## Elastic constant C12 and product of resistivity and mean free path across crystals of space group R-3m

We calculate the elastic constant C12 and product of resistivity and mean free path of 13 crystals of space group R-3m with PBEsol in the unnamed code and collect the values in the table below.

| crystal | C12 (GPa) | resistivity × mean free path (×10⁻¹⁶ Ω m²) |
|---|---|---|
| Zn3Ga2 | 62.3 | 6.82 |
| Mg3In2 | 35.7 | 8.26 |
| Ta2Mo3 | 177.0 | 8.89 |
| In2AsP | 51.5 | 9.75 |
| LuZrN2 | 110.6 | 10.95 |
| TiW4 | 200.9 | 11.31 |
| Mg2Ni3B | 89.9 | 12.79 |
| Ta2Al3Co | 95.2 | 12.79 |
| HfNbSi2 | 81.8 | 13.33 |
| Sc2AsSe | 46.4 | 14.31 |
| Zn2InN | 71.0 | 15.08 |
| Sc3N2 | 74.4 | 16.05 |
| ScNbC2 | 119.1 | 26.75 |

Mg3In2 shows the lowest elastic constant C12, 35.7 GPa, and TiW4 the highest, 200.9 GPa. The table reveals no clear link between the elastic constant C12 and the product of resistivity and mean free path. Of the crystals, 3 contain indium. Their mean elastic constant C12 is 52.7 GPa, compared with 105.8 GPa for the rest.